Table of volume per atom and density for elemental crystals

Listed here are 13 elemental crystals and their volume per atom and density, each value calculated by GPAW 26.7.0 with PBE+D4.

\begin{tabular}{lrr}
\hline
crystal & volume per atom (Å³) & density (g/cm³) \\
\hline
Cd (hcp) & 21.15 & 8.8 \\
Ni (bcc) & 10.17 & 9.6 \\
Ti (bcc) & 16.84 & 4.7 \\
Sm (hcp) & 37.07 & 6.7 \\
Cu (fcc) & 11.50 & 9.2 \\
Ge (diamond) & 23.16 & 5.2 \\
I (I4/mmm) & 37.01 & 5.7 \\
C (P6\_3/mmc) & 5.63 & 3.5 \\
Ti (hcp) & 17.05 & 4.7 \\
V (bcc) & 13.26 & 6.4 \\
Se (P3\_121) & 24.30 & 5.4 \\
Y (hcp) & 31.93 & 4.6 \\
Sc (hcp) & 23.81 & 3.1 \\
\hline
\end{tabular}

Of all entries, Sm has the largest volume per atom, 37.07 Å³, and C the smallest volume per atom, 5.63 Å³. Sorting by density gives no clear trend in volume per atom. The mean atomic mass divided by the volume per atom gives the density. In u and Å³, the factor 1.6605 converts it to g/cm³.